## Calculated elastic constant C11 and formation energy of crystals that contain platinum

The table lists the elastic constant C11 and formation energy of 7 crystals that contain platinum, as calculated with PBE in CP2K 2026.2.

| crystal | C11 (GPa) | formation energy (eV/atom) |
|---|---|---|
| AuPt (P4/mmm) | 271 | 0.08 |
| HgPt (P4/mmm) | 207 | 0.06 |
| PtMo3 (Cu3Au type) | 350 | -0.10 |
| CdPt3 (Cu3Au type) | 239 | -0.13 |
| CdPtS2 (P4/mmm) | 158 | -0.16 |
| NiPtSiGe (P4mm) | 173 | -0.32 |
| GaPt3 (Cu3Au type) | 310 | -0.43 |

Among the listed crystals, the formation energy is highest for AuPt, at 0.08 eV/atom, and lowest for GaPt3, at -0.43 eV/atom. In this table, formation energy and elastic constant C11 do not appear to be related in any clear way.